For this table we took 9 crystals of four elements and ran PBE calculations in VASP 6.6.1 to get their effective electron mass and band gap. The geometries came from an earlier relaxation with PBEsol. The mean atomic mass in the table was not a calculated result. It followed directly from the formula. With PBE, calculated band gaps usually come out smaller than the measured values. Whether each of these crystals can be made was not something these calculations could answer, and some of them exist only on paper.

```
crystal      structure  electron mass (mₑ)  band gap (eV)  mean atomic mass (u)
ScGaP2O8           P-4               0.700           5.03                    25
Sr2ZrHfO6         Pmm2               0.589           3.58                    54
HfSi2GeO8          P-1               0.470           2.83                    36
NbGe2SbO6         Amm2               0.451           1.66                    46
Na2TaNbO6         P4/m               0.426           1.99                    42
BaHfSO2         P4/mmm               0.387           2.07                    76
Ba2ZrPbO6        Fm-3m               0.372           2.40                    67
RbK3Na4Se4       P-43m               0.281           2.06                    51
Al2Ga3Sb3P2       Imm2               0.083           0.39                    69
```

The largest band gap in the table belonged to ScGaP2O8 (5.03 eV), and the smallest band gap belonged to Al2Ga3Sb3P2 (0.39 eV). On the whole, effective electron mass and band gap moved together here. Where the effective electron mass was larger, the band gap was mostly larger. An exception we marked was NbGe2SbO6. Its effective electron mass of 0.451 mₑ was larger than the 0.372 mₑ of Ba2ZrPbO6, but its band gap of 1.66 eV came out smaller than the 2.40 eV of Ba2ZrPbO6.